The table lists the minimum direct gap, surface energy and ionisation energy of 13 films with (11-20) faces that contain sulfur. All values were calculated with PBEsol in GPAW.

```json
[
  {"crystal": "ZnSiCS(11-20)", "crystal structure": "R3m", "film": "8.2 Å", "minimum direct gap (eV)": 0.958, "surface energy (J/m²)": 0.992, "ionisation energy (eV)": 4.9},
  {"crystal": "Mg3ZnS4(11-20)", "crystal structure": "P-6m2", "film": "6.3 Å", "minimum direct gap (eV)": 2.258, "surface energy (J/m²)": 0.535, "ionisation energy (eV)": 5.7},
  {"crystal": "LiScS2(11-20)", "crystal structure": "P-6m2", "film": "13.0 Å", "minimum direct gap (eV)": 1.313, "surface energy (J/m²)": 0.449, "ionisation energy (eV)": 5.1},
  {"crystal": "Zn2BeS3(11-20)", "crystal structure": "P3m1", "film": "3.7 Å", "minimum direct gap (eV)": 3.374, "surface energy (J/m²)": 0.418, "ionisation energy (eV)": 6.4},
  {"crystal": "Cd2SeS(11-20)", "crystal structure": "R3m", "film": "6.3 Å", "minimum direct gap (eV)": 1.595, "surface energy (J/m²)": 0.406, "ionisation energy (eV)": 5.7},
  {"crystal": "Zn2SeS(11-20)", "crystal structure": "P3m1", "film": "7.8 Å", "minimum direct gap (eV)": 2.421, "surface energy (J/m²)": 0.393, "ionisation energy (eV)": 6.0},
  {"crystal": "Zn3BeSeS3(11-20)", "crystal structure": "P3m1", "film": "7.5 Å", "minimum direct gap (eV)": 2.700, "surface energy (J/m²)": 0.379, "ionisation energy (eV)": 6.0},
  {"crystal": "CdZnS2(11-20)", "crystal structure": "R3m", "film": "3.9 Å", "minimum direct gap (eV)": 2.382, "surface energy (J/m²)": 0.358, "ionisation energy (eV)": 6.1},
  {"crystal": "Mg3HgTe3S(11-20)", "crystal structure": "P3m1", "film": "6.7 Å", "minimum direct gap (eV)": 1.931, "surface energy (J/m²)": 0.300, "ionisation energy (eV)": 5.5},
  {"crystal": "InAgS2(11-20)", "crystal structure": "P3m1", "film": "6.1 Å", "minimum direct gap (eV)": 1.158, "surface energy (J/m²)": 0.287, "ionisation energy (eV)": 5.5},
  {"crystal": "Ge2TeS(11-20)", "crystal structure": "R3m", "film": "8.0 Å", "minimum direct gap (eV)": 0.817, "surface energy (J/m²)": 0.278, "ionisation energy (eV)": 4.8},
  {"crystal": "LiGaS2(11-20)", "crystal structure": "P3m1", "film": "15.2 Å", "minimum direct gap (eV)": 1.348, "surface energy (J/m²)": 0.250, "ionisation energy (eV)": 5.8},
  {"crystal": "InAgSeS(11-20)", "crystal structure": "R3m", "film": "7.7 Å", "minimum direct gap (eV)": 1.081, "surface energy (J/m²)": 0.248, "ionisation energy (eV)": 5.5}
]
```

No crystal in the table has an ionisation energy above that of Zn2BeS3(11-20), which is 6.4 eV. None has an ionisation energy below that of Ge2TeS(11-20), which is 4.8 eV. As a rule, a larger minimum direct gap goes with a higher ionisation energy in this table. LiScS2(11-20) and InAgSeS(11-20) form an exception. LiScS2(11-20) has the larger minimum direct gap of the two, with 1.313 eV against 1.081 eV. Its ionisation energy, however, is lower, with 5.1 eV against 5.5 eV. The mean ionisation energy is 5.8 eV for the 6 crystals that contain zinc. It is 5.4 eV for all other crystals.